For 11 crystals of four elements, the maximum atomic spin moments were calculated with PBEsol using GPAW 26.7.0. The results are tabulated below. Mean atomic mass was not a result of the runs. It was worked out from each formula.

```
crystal,mean atomic mass (u),max. spin moment of an atom (μB)
MnFe3Ni2Pt2 (Amm2),91.25,3.1
CoNi2Cu2Pt (P3m1),83.08,1.7
TiCrCN (Cm),31.47,1.7
AlCoNiRu (I-4m2),61.42,1.3
CdFeSeS (Cm),69.82,2.9
MnGe3TeSe3 (P4/mmm),79.67,4.2
Co5Ru2Si2Ge2 (P3m1),63.48,1.3
Fe2Co6NiSi3 (I4/mmm),50.69,2.7
Ti4MnFeO8 (F-43m),30.73,4.1
MnCo2Ni4Ru (P-4m2),63.58,3.0
CaTiCd4Sb4 (P2/m),102.46,1.1
```

The maximum atomic spin moment ranged from 1.1 μB for CaTiCd4Sb4 up to 4.2 μB for MnGe3TeSe3. No clear tendency linked the mean atomic mass to the maximum atomic spin moment among these crystals. For the 4 crystals that contain manganese, the mean maximum atomic spin moment came to 3.6 μB. For the remaining crystals it came to 1.8 μB.

Whether every one of these crystals can actually be made was not settled by the calculations, and some are known only on paper.